### Crystals of space group I-43m: formation energy and lattice parameter a

Here we look at 10 crystals of space group I-43m. Their formation energy and lattice parameter a were calculated with PET-OMat-S, using UPET 0.3.1, and are collected in the table.

| crystal | formation energy (eV/atom) | a (Å) |
|---|---|---|
| Na3TaSe4 | -0.976 | 7.5413 |
| Na3NbS4 | -1.082 | 7.2096 |
| Zn8Cu5 | -0.097 | 8.8667 |
| Zn8Co5 | -0.012 | 8.7293 |
| Na3SbS4 | -0.773 | 7.2501 |
| Na3SbSe4 | -0.731 | 7.5602 |
| Na3NbSe4 | -0.957 | 7.5285 |
| Zn8Au5 | -0.184 | 9.4318 |
| Na3TaS4 | -1.125 | 7.2167 |
| Na3AsS4 | -0.764 | 7.1249 |

As a rule, the formation energy and the lattice parameter a rise together here, although the rule need not hold for every pair. Check Na3AsS4 and Na3TaSe4 for yourself. Na3AsS4 has the higher formation energy (-0.764 eV/atom, against -0.976 eV/atom for Na3TaSe4), yet its lattice parameter a (7.1249 Å) is smaller than that of Na3TaSe4 (7.5413 Å). The highest formation energy in the table is that of Zn8Co5, at -0.012 eV/atom. At the other end stands Na3TaS4, with -1.125 eV/atom.